### Summary of distance to the site's neighbours and change in volume per atom in phosphorus-doped crystals

The table lists the distance to the site's neighbours and change in volume per atom of 8 phosphorus-doped crystals, calculated with LDA in VASP 6.6.1.

```
crystal   crystal structure                                                              defect  mean distance to neighbours (Å)  change in volume (%)
LaSe              rock salt                                           P-doped, cell of 32 atoms                           2.9173                  −0.1
SrCaO2                 R-3m                                           P-doped, cell of 28 atoms                           2.7013                   5.0
AlAs            zinc blende                                           P-doped, cell of 54 atoms                           2.4932                   0.2
Cd3TeS2                P3m1   P-doped, −3% biaxial strain in the (0001) plane, cell of 24 atoms                           2.4516                  −1.5
Ge                 P6_3/mmc                                           P-doped, cell of 32 atoms                           2.4299                  −0.1
MgZnSe2                 R3m                                           P-doped, cell of 28 atoms                           2.4101                  −0.5
TaNb2CN2                 C2  P-doped, +2.4% biaxial strain in the (100) plane, cell of 24 atoms                           2.3591                   2.0
LiAlC2O6                R-3                                           P-doped, cell of 40 atoms                           1.7231                  10.1
```

In this set, the change in volume per atom is largest for P-doped LiAlC2O6 (10.1 %) and smallest for P-doped Cd3TeS2 (−1.5 %). For these crystals, knowing the change in volume per atom says little about the distance to the site's neighbours.